The following table gives 10 films that contain silicon together with their band gap and mean nearest-neighbour distance, as obtained from HSE06 calculations run in the unnamed code.

```
crystal         crystal structure    film  band gap (eV)  mean nearest-neighbour distance (Å)
CdSiN2(010)                Pna2_1  13.3 Å            2.6                                1.841
AlSiP3(001)                  Pnma   9.1 Å            0.8                                2.236
SiO2(101)                P4_12_12  12.3 Å            7.3                                1.615
Cu2SiS3(100)               Cmc2_1   5.4 Å            2.7                                2.159
MgSiO3(110)                  Cmcm   7.7 Å            4.5                                1.755
CdSiP2(110)                 I-42d   6.0 Å            1.2                                2.279
SrCu2SiS4(100)              I-42m  15.3 Å            2.5                                2.284
Ag2SiTe3(010)              Cmc2_1  11.4 Å            1.5                                2.568
Sr3SiO(100)                  Pnma   7.1 Å            0.5                                2.591
CdAg2SiS4(100)              I-42m  13.8 Å            1.7                                2.256
```

As a rule, though not without exceptions, the crystals whose band gap is larger have a smaller mean nearest-neighbour distance. SrCu2SiS4(100) and AlSiP3(001) are an example that does not fit. Although the band gap of SrCu2SiS4(100) is larger (2.5 eV, versus 0.8 eV for AlSiP3(001)), its mean nearest-neighbour distance is larger (2.284 Å, versus 2.236 Å).